## Table of formation energy and lattice parameter a for crystals of space group P-4m2 that contain nitrogen

This file holds formation energy and lattice parameter a for 7 crystals of space group P-4m2 that contain nitrogen. The values come from r2SCAN calculations run in the unnamed code. The mean atomic mass is not a calculated result. It follows from the formula.

```json
[
  {"crystal": "GaAlN2", "formation energy (eV/atom)": -1.1260, "a (Å)": 3.14, "mean atomic mass (u)": 31.2},
  {"crystal": "ZrTlCuN2", "formation energy (eV/atom)": -0.3794, "a (Å)": 3.82, "mean atomic mass (u)": 77.4},
  {"crystal": "TiTlCuN2", "formation energy (eV/atom)": -0.3782, "a (Å)": 3.60, "mean atomic mass (u)": 68.8},
  {"crystal": "Ga2PN", "formation energy (eV/atom)": -0.3294, "a (Å)": 3.53, "mean atomic mass (u)": 46.1},
  {"crystal": "In2SbN", "formation energy (eV/atom)": 0.1878, "a (Å)": 3.96, "mean atomic mass (u)": 91.4},
  {"crystal": "MnTlCuN2", "formation energy (eV/atom)": 0.2220, "a (Å)": 3.67, "mean atomic mass (u)": 70.2},
  {"crystal": "TlCuSnN2", "formation energy (eV/atom)": 0.6826, "a (Å)": 3.82, "mean atomic mass (u)": 82.9}
]
```

The largest lattice parameter a belongs to In2SbN (3.96 Å). The smallest lattice parameter a belongs to GaAlN2 (3.14 Å). The table shows a trend. Where the lattice parameter a is larger, the mean atomic mass is mostly higher.